**Calculated defect formation energy and maximum shift of a host atom for point defects in crystals that contain cadmium**

Using UPET with PET-OMat-S, the defect formation energy and maximum shift of a host atom of 18 point defects in crystals that contain cadmium were calculated, and they are listed in the following table.

| crystal | crystal structure | defect | defect formation energy (eV) | max. shift of a host atom (Å) |
|---|---|---|---|---|
| Cd2SnSe3 | P-3m1 | Sn interstitial, cell of 25 atoms | 1.93 | 2.4 |
| Zn3Cd2HgTe6 | P3m1 | Cu interstitial, cell of 37 atoms | 1.29 | 0.2 |
| ZnCdTe2 | R3m | Te vacancy (next to 3 Cd and 1 Zn), cell of 27 atoms | 2.06 | 0.8 |
| CdTe | zinc blende | Cd vacancy, cell of 31 atoms | 2.31 | 0.2 |
| ZnCdSe2 | R3m | Cd vacancy, cell of 27 atoms | 3.00 | 0.3 |
| Cd5SeS4 | R3m | S interstitial, cell of 31 atoms | 1.48 | 1.5 |
| Cd3HgSeS3 | P3m1 | Se interstitial, cell of 33 atoms | 1.40 | 1.3 |
| Zn3Cd4SeS6 | R3m | S vacancy (site 6 of 6), cell of 41 atoms | 2.55 | 0.5 |
| AlCd2AgTe4 | Pmm2 | Te vacancy (next to 2 Al and 2 Cd), cell of 31 atoms | 3.09 | 1.0 |
| MgCd2S3 | P3m1 | S vacancy (next to 1 Cd and 3 Mg), cell of 23 atoms | 3.55 | 0.8 |
| Zn4CdSeS4 | R3m | Cd-on-Zn antisite (site 3 of 4), cell of 30 atoms | 0.37 | 0.2 |
| Cd8Au5 | I-43m | Au interstitial, cell of 27 atoms | 0.29 | 1.8 |
| Zn5CdSe2S4 | P3m1 | Cd-on-S antisite (site 4 of 4), cell of 36 atoms | 4.06 | 0.3 |
| Cd2TeSe | R3m | Te vacancy, −1.2% biaxial strain in the (0001) plane, cell of 27 atoms | 1.82 | 0.8 |
| Cd2AgCCl | P4mm | Cl interstitial, cell of 31 atoms | 0.63 | 0.8 |
| In2CdO4 | spinel | Na interstitial, cell of 29 atoms | 0.37 | 1.3 |
| ZnCdSiO4 | I2_12_12_1 | Si interstitial, cell of 29 atoms | 2.80 | 1.3 |
| TiCdNiTe4 | – | Cd vacancy, sheet, cell of 27 atoms | 0.45 | 0.5 |

Comparing the defect formation energy with the maximum shift of a host atom across the table reveals no clear pattern. The Cd-on-S antisite in Zn5CdSe2S4 has the highest defect formation energy in the table, 4.06 eV, and the Au interstitial in Cd8Au5 has the lowest, 0.29 eV.

The defects are neutral, and their energies are given for atoms exchanged with the pure elements.